The work function and density of states near the Fermi level of 15 films with (11-20) faces were calculated with the unnamed plane-wave code at the PBE level and are collected in the table.

```
crystal           crystal structure    film  work function (eV)  DOS within 0.2 eV of the Fermi level (states/eV per atom)
CuPt(11-20)                    R-3m   8.2 Å                 4.9                                                       0.86
CoNiPt(11-20)                  P3m1   5.3 Å                 4.8                                                       1.27
Al2AsP(11-20)                  R-3m   9.1 Å                 4.7                                                       0.35
Si2Ge5C3(11-20)                 R3m   5.2 Å                 4.6                                                       0.30
MoP(11-20)                  WC type  14.6 Å                 4.6                                                       0.71
WC(11-20)                  wurtzite   9.4 Å                 4.6                                                       0.50
Si3GeSnC3(11-20)               P3m1   6.8 Å                 4.5                                                       0.18
NbMo2CN2(11-20)                P3m1   7.3 Å                 4.3                                                       0.47
CuAuSn2(11-20)                P-6m2  10.8 Å                 4.3                                                       0.42
NbN(11-20)                  WC type   7.4 Å                 4.0                                                       0.57
TiNb3C2N2(11-20)              P-6m2   6.1 Å                 4.0                                                       0.53
TiTaC2(11-20)                  R-3m   7.8 Å                 3.9                                                       0.36
HfNbCN(11-20)                   R3m   8.0 Å                 3.4                                                       0.43
HfAl(11-20)                 WC type   6.1 Å                 3.3                                                       0.56
ZrTiN2(11-20)                  R-3m   4.7 Å                 3.1                                                       0.55
```

Of these crystals, CuPt(11-20) has the largest work function, at 4.9 eV, whilst ZrTiN2(11-20) has the smallest work function, at 3.1 eV. The values give no clear sign that work function and density of states near the Fermi level are connected in this set. Of the crystals listed, 3 contain titanium. Their mean work function is 3.7 eV, compared with 4.3 eV for the rest.